# Table of degree of spin polarisation near the Fermi level, net spin moment per atom and Fermi velocity for crystals of space group P-6m2

The table listed the degree of spin polarisation near the Fermi level, net spin moment per atom and Fermi velocity of 12 crystals of space group P-6m2, calculated with r2SCAN in VASP. Before these calculations, all structures had been relaxed using PBEsol. The mean atomic mass listed for each crystal followed from its formula and was not computed.

```
crystal  degree of spin polarisation (%)  net moment per atom (μB)  mean Fermi velocity (×10⁵ m/s)  mean atomic mass (u)
Mn2BiAs                               17                      1.71                            4.89                 98.44
Fe2TeSe                               43                      1.18                            3.44                 79.57
Co2NiRu                               17                      1.05                            3.02                 69.41
FeNiPt2                               54                      1.13                            4.59                126.17
ZnCoO2                               100                      0.75                            1.44                 39.08
Ni3Pd                                 82                      0.64                            2.19                 70.62
Co2NiCu                               69                      1.07                            3.45                 60.03
Fe2SbTe                               36                      0.87                            2.77                 90.26
NbCrSe2                               38                      1.09                            3.65                 75.71
NbCrN2                                24                      0.40                            2.71                 43.23
ZnFeO2                                96                      1.01                            1.67                 38.31
FeCo2Ni                               67                      1.75                            3.43                 58.10
```

The Fermi velocity ranged from 1.44 ×10⁵ m/s for ZnCoO2 to 4.89 ×10⁵ m/s for Mn2BiAs. The table showed a tendency for crystals of higher Fermi velocity to have a larger net spin moment per atom. An exception was FeNiPt2: its Fermi velocity of 4.59 ×10⁵ m/s was higher than the 3.43 ×10⁵ m/s of FeCo2Ni, yet its net spin moment per atom, 1.13 μB, was smaller than that of FeCo2Ni, 1.75 μB. For Fe2TeSe the Fermi velocity came to 3.44 ×10⁵ m/s and for FeCo2Ni to 3.43 ×10⁵ m/s, almost the same, yet the net spin moment per atom was 1.18 μB for Fe2TeSe and 1.75 μB for FeCo2Ni.